**Point defects in crystals that contain oxygen, substitution energy and distance to the site's neighbours**

This entry collects 15 point defects in crystals that contain oxygen. For each one I list the substitution energy and distance to the site's neighbours, calculated in VASP 6.6.1 at the PBE level.

```
crystal,crystal structure,defect,substitution energy (eV),mean distance to neighbours (Å)
SrTiO3,cubic perovskite,"La-doped, cell of 40 atoms",-1.1,2.74
NaCuO2,C2/m,"Zn-doped, cell of 24 atoms",-0.4,1.94
GaInCu2O4,P-3m1,"Si-doped, cell of 32 atoms",-0.2,1.89
LiSn2SbO6,R3,"In-doped, cell of 30 atoms",0.2,2.23
Ba2SnO4,I4/mmm,"Ge-doped, cell of 35 atoms",0.3,1.98
LiNbO3,R3c,"Na-doped, cell of 40 atoms",0.7,2.33
Sr2HfO4,Pbam,"Ba-doped, cell of 28 atoms",0.8,2.70
ScIn3O6,R3,"Sn-doped, cell of 30 atoms",0.8,2.15
TiGeO4,Cmmm,"V-doped, cell of 24 atoms",2.2,1.95
CaLa2SnO6,R-3,"Bi-doped, cell of 40 atoms",2.9,2.23
MgZn5O6,P3m1,"Cl-doped, cell of 48 atoms",3.1,2.38
ZrO2,P4_2/nmc,"Nb-doped, cell of 24 atoms",3.3,2.01
ZrHf3O8,P-4m2,"Ta-doped, cell of 48 atoms",3.4,2.01
SiGe2SnO8,Cmm2,"Bi-doped, cell of 24 atoms",3.5,2.17
MgAlGaO4,Imma,"Bi-doped, cell of 28 atoms",7.2,2.24
```

In these crystals the substitution energy and the distance to the site's neighbours look unrelated. La-doped SrTiO3 has the largest distance to the site's neighbours in the table (2.74 Å), and Si-doped GaInCu2O4 has the smallest distance to the site's neighbours (1.89 Å).

For the record: neutral defects only, and energies relative to the pure elements for any atoms exchanged.